### Crystals of two elements: density and volume per atom

Using VASP 6.6.1 with PBE+D3(BJ), we calculated the density and volume per atom of 14 crystals of two elements. The results are tabulated here. Unlike the other columns, the mean atomic mass comes from the formula alone.

```
crystal,structure,mean atomic mass (u),density (g/cm³),volume per atom (Å³)
ZnCu,CsCl type,64,8.63,12.40
WSe2,P1,114,8.70,21.74
WF,R3m,101,11.65,14.45
InPd,CsCl type,111,10.61,17.32
IrO2,rutile,75,11.49,10.80
NaH,CsCl type,12,1.64,12.15
BiSb,C2,165,8.45,32.49
Cu2O,Pn-3m,48,6.13,12.91
HgTe,P3_121,164,8.98,30.34
CaSe,Cmmm,60,4.21,23.49
SnO2,fluorite,50,7.47,11.16
YHg,CsCl type,145,9.66,24.89
WS2,Pmc2_1,83,7.62,18.02
CuO,CsCl type,40,7.45,8.87
```

A larger volume per atom mostly goes with a higher mean atomic mass, though not in every case. This does not hold for Cu2O and IrO2: Cu2O has the larger volume per atom (12.91 Å³ against 10.80 Å³), but its mean atomic mass is lower (48 u against 75 u). CaSe and WF also deviate from this trend. Although CaSe has the larger volume per atom (23.49 Å³ against 14.45 Å³ for WF), its mean atomic mass is lower, at 60 u compared with 101 u.